### Computed density and formation energy for crystals of three elements

For 13 crystals of three elements, we calculated the density and formation energy with PBEsol, using SIESTA. The results are collected in the table below. The mean atomic mass in the table is not a result of the calculations but follows directly from the formula.

| crystal | mean atomic mass (u) | density (g/cm³) | formation energy (eV/atom) |
|---|---|---|---|
| Li2SO (P6_3mc) | 15.5 | 2.11 | -1.211 |
| VGaS4 (Cmmm) | 41.5 | 3.70 | -0.565 |
| Na3BiSe4 (I-43m) | 74.2 | 4.73 | -0.672 |
| Ti2GaC (P6_3/mmc) | 44.4 | 5.48 | -0.861 |
| ScInO3 (Cm) | 41.6 | 5.50 | -2.623 |
| Ti3TaSi4 (Pmmm) | 54.6 | 6.23 | -0.556 |
| NbMo3O8 (C2/m) | 42.4 | 6.37 | -2.280 |
| ZrNi2Si2 (I4/mmm) | 53.0 | 6.52 | -0.898 |
| LaBiO4 (C2/c) | 68.6 | 7.66 | -2.018 |
| Ni4SiGe (Pmn2_1) | 55.9 | 8.33 | -0.479 |
| Ni4Bi3Sb (P-3m1) | 122.9 | 10.95 | 0.039 |
| Ag2AuSn (Pmm2) | 132.9 | 11.73 | 0.061 |
| HfTa2C3 (Cmmm) | 96.1 | 14.06 | -0.857 |

In general, the mean atomic mass is higher where the density is higher, with some exceptions. NbMo3O8 runs against this trend. Its density is higher than that of Na3BiSe4 (6.37 g/cm³ against 4.73 g/cm³), yet its mean atomic mass is lower (42.4 u against 74.2 u). Density is the mean atomic mass divided by the volume per atom. Compared with NbMo3O8, Na3BiSe4 has the heavier atoms but also the larger volume per atom, 26.1 Å³ against 11.0 Å³. The larger volume is what makes Na3BiSe4 the less dense crystal. Among these crystals, HfTa2C3 has the highest density, 14.06 g/cm³, and Li2SO the lowest, 2.11 g/cm³.